## Calculated density and lattice parameter a for crystals of space group R3m that contain nitrogen

So what we're looking at is density and lattice parameter a for 10 crystals of space group R3m that contain nitrogen, all calculated with rSCAN in VASP.

```
crystal      density (g/cm³)   a (Å)
AlSbAsN                 4.80  4.0672
AlInSbN                 5.33  3.9137
CdSiN2                  5.75  3.1311
MgSiN2                  3.11  3.0680
Ti2InN                  6.51  3.0619
Ti3Ta2Nb2N7             9.21  3.0423
B2AsN                   4.71  3.0298
Ti2GaN                  5.77  2.9859
Ti2AlN                  4.34  2.9702
Ti2SiN                  4.67  2.9607
```

The lattice parameter a spans from 2.9607 Å for Ti2SiN up to 4.0672 Å for AlSbAsN. Knowing the density of a crystal in this table doesn't really tell you much about its lattice parameter a. For AlSbAsN and B2AsN the density hardly differs (4.80 g/cm³ and 4.71 g/cm³), while the lattice parameter a clearly does (4.0672 Å and 3.0298 Å).